Below you'll find shear modulus, volume per atom, formation energy and bulk modulus for 11 crystals of space group Cm. These are calculated values (PET-OMat-S, run in UPET).

```
crystal        shear modulus (GPa)  volume per atom (Å³)  formation energy (eV/atom)  bulk modulus (GPa)
SiGe3Sn2                        34                 27.22                      0.0656                  51
AlInB2Sb4                       28                 25.34                      0.3721                  54
Nb3Co6AgW3                      94                 13.85                      0.0488                 209
Hf2CoNi2PtSi4                   71                 14.11                     -0.7505                 177
MnZnS2                          23                 21.17                     -0.6835                  62
WMoSi2Ge2                      137                 14.49                     -0.1822                 180
AlInBAs3                        42                 21.62                     -0.0916                  71
TaAl2Co3                        62                 12.98                     -0.2404                 166
Al2Ga3InN6                     101                 12.02                     -0.7026                 166
Ga3In4AsP6                      36                 24.35                     -0.2886                  63
AlGa6SbAs6                      36                 24.66                     -0.3035                  57
```

The bulk modulus and the volume per atom tend to move in opposite directions here. Where the bulk modulus is higher, the volume per atom is usually smaller. WMoSi2Ge2 and TaAl2Co3 go against it. The bulk modulus of WMoSi2Ge2 is higher than that of TaAl2Co3 (180 GPa and 166 GPa), but the volume per atom of WMoSi2Ge2 is larger: 14.49 Å³ compared with 12.98 Å³.

Likewise for Nb3Co6AgW3 and Al2Ga3InN6, the bulk modulus is higher for Nb3Co6AgW3 (209 GPa, compared with 166 GPa for Al2Ga3InN6), and still the volume per atom of Nb3Co6AgW3 is larger (13.85 Å³, compared with 12.02 Å³). For the 3 crystals that contain cobalt, the mean volume per atom is 13.65 Å³. For all the others it is 21.36 Å³.